## Young's modulus, maximum zone-centre phonon frequency without LO shift and volume per atom of crystals that contain antimony

The table lists Young's modulus, maximum zone-centre phonon frequency without LO shift and volume per atom for 14 crystals that contain antimony, calculated with PBEsol in VASP 6.6.1.

```
crystal        structure  Young's modulus (GPa)  max. phonon at Γ, no LO shift (cm⁻¹)  volume per atom (Å³)
Mg6SbPN2          P4/mmm                  167.8                                563.21                 15.32
VOsSb       half-Heusler                  149.2                                212.00                 18.15
TaNbSb2             Imm2                  165.8                                238.13                 20.68
Al2BSbAs2           Imm2                  119.2                                588.64                 21.29
SiGeSb2O              Cc                   38.5                                792.78                 23.73
Ga4SbAs3           I-42m                   98.2                                257.22                 24.06
Sr3SbN             Pm-3m                   97.3                                238.78                 27.20
GaIn4Sb2P3           R3m                   63.2                                311.90                 27.84
In4SbAsP2           Pmm2                   68.8                                302.88                 28.25
In4Sb3N            P-43m                   24.2                                395.79                 28.77
GaAlSb2           Pmc2_1                   74.7                                318.15                 28.95
Na3SbTe4           I-43m                   15.3                                186.40                 30.79
Ga3In2Sb5           Imm2                   65.2                                213.33                 30.90
RbCdSb            P4/nmm                   31.0                                142.64                 33.15
```

A larger volume per atom generally goes with a lower Young's modulus, though not in every case. GaAlSb2 and SiGeSb2O break the pattern. Volume per atom: 28.95 Å³ for GaAlSb2, 23.73 Å³ for SiGeSb2O. Young's modulus: 74.7 GPa for GaAlSb2, 38.5 GPa for SiGeSb2O, so the Young's modulus of GaAlSb2 is higher. At the top of the Young's modulus range is Mg6SbPN2 with 167.8 GPa. At the bottom is Na3SbTe4 with 15.3 GPa. Whether all of these crystals can be made is not settled by calculations of this kind. Some are known only on paper.